Computed values for crystals that contain aluminium: band gaps

Using GPAW with HSE06@PBE, we calculated the band gaps of 11 crystals that contain aluminium. The results are tabulated here. The structures used here were not relaxed with the same method. They had been relaxed with PBE first. A note on the mass column. No calculation is needed for it. It comes from the chemical formula alone.

```
crystal        structure  band gap (eV)  mean atomic mass (u)
AlGa3In4N8           P-4          1.444                    50
Al3SbAs2            C222          1.503                    59
Al2InP3             Pmm2          2.230                    44
ZnAlInSe4            I-4          2.266                    75
InAlN2          I4_1/amd          2.394                    42
BaZrAl2O6         P4/mmm          3.555                    38
Al3Ga5N8              Cm          3.824                    34
AlInI6O18             P3          4.736                    46
Al4Si2GeSnO14         Cm          4.793                    26
YAl10InN12           P-1          4.865                    27
Ca4Al6O13          I-43m          5.485                    23
```

Start with the extremes. Ca4Al6O13 has the largest band gap in the table, at 5.485 eV. AlGa3In4N8 has the smallest, at 1.444 eV. Now compare band gap and mean atomic mass. Crystals with a larger band gap mostly have a lower mean atomic mass. This is a tendency, not a strict rule. Not every pair follows the trend. For ZnAlInSe4 the band gap is 2.266 eV and the mean atomic mass is 75 u. For AlGa3In4N8 they are 1.444 eV and 50 u. So ZnAlInSe4 has the larger band gap, but its mean atomic mass is higher. Look also at AlInI6O18 and InAlN2. Here AlInI6O18 has the larger band gap of the two, with 4.736 eV against 2.394 eV. Still, its mean atomic mass of 46 u is higher than the 42 u found for InAlN2.